### Log entry: ionisation energy, band gap and electron affinity of films with (11-20) faces

Table of ionisation energy, band gap and electron affinity for 6 films with (11-20) faces. The calculations were done in SIESTA with PBEsol+D3(BJ). All geometries had been relaxed with r2SCAN before this step.

| crystal | crystal structure | film | ionisation energy (eV) | band gap (eV) | electron affinity (eV) |
|---|---|---|---|---|---|
| MgSiO3(11-20) | R3c | 4.8 Å | 6.2 | 3.40 | 2.83 |
| KIO3(11-20) | R3m | 6.2 Å | 6.2 | 3.35 | 2.81 |
| Ge(11-20) | P6_3/mmc | 4.0 Å, H-capped | 5.3 | 2.95 | 2.39 |
| Cd4HgS5(11-20) | R3m | 6.2 Å | 5.7 | 1.75 | 3.92 |
| GaInS3(11-20) | R3c | 9.5 Å | 6.3 | 1.08 | 5.18 |
| InCdSbS(11-20) | R3m | 11.0 Å | 4.9 | 0.95 | 3.92 |

In most cases the crystal with the larger electron affinity has the smaller band gap. Not every pair follows it. For MgSiO3(11-20) the electron affinity is 2.83 eV and for Ge(11-20) it is 2.39 eV, but the band gap of MgSiO3(11-20) (3.40 eV) is larger than that of Ge(11-20) (2.95 eV). The band gap of MgSiO3(11-20) is largest in the table at 3.40 eV, while that of InCdSbS(11-20) is smallest at 0.95 eV. On average, the band gap is 1.26 eV for the 3 crystals that contain sulfur and 3.23 eV for the others.